Listed below are the shear modulus, elastic constant C12, Debye temperature and lattice parameter a of 12 crystals with the cubic perovskite structure, as calculated with r2SCAN in the unnamed code.

```
crystal  shear modulus (GPa)  C12 (GPa)  elastic Debye temperature (K)   a (Å)
NaSbO3                120.51         66                          683.2  3.9004
AlRuO3                115.72        139                          682.7  3.6672
AlBiO3                130.07        141                          575.0  3.7571
SrHfO3                106.78         78                          518.7  4.1181
KZnF3                  39.88         55                          440.9  4.0464
RuPbO3                 84.35        110                          427.6  3.9629
KCdF3                  24.12         34                          315.8  4.3857
NbPbO3                 41.66        119                          311.7  4.0585
CsSnF3                 17.81         28                          231.7  4.7328
CsSnCl3                10.95         10                          182.6  5.5766
CsSnBr3                 9.90          8                          151.5  5.8429
CsSnI3                  8.76          5                          129.6  6.2111
```

The lattice parameter a is largest for CsSnI3 (6.2111 Å) and smallest for AlRuO3 (3.6672 Å). An inverse relation between lattice parameter a and shear modulus is seen: the crystals with a larger lattice parameter a mostly show a lower shear modulus. An exception to this tendency is provided by SrHfO3 and KZnF3: SrHfO3 has the larger lattice parameter a of the two (4.1181 Å against 4.0464 Å), yet its shear modulus (106.78 GPa) is higher than that of KZnF3 (39.88 GPa). A mean lattice parameter a of 5.5908 Å is obtained for the 4 crystals that contain tin, and one of 3.9870 Å for the rest.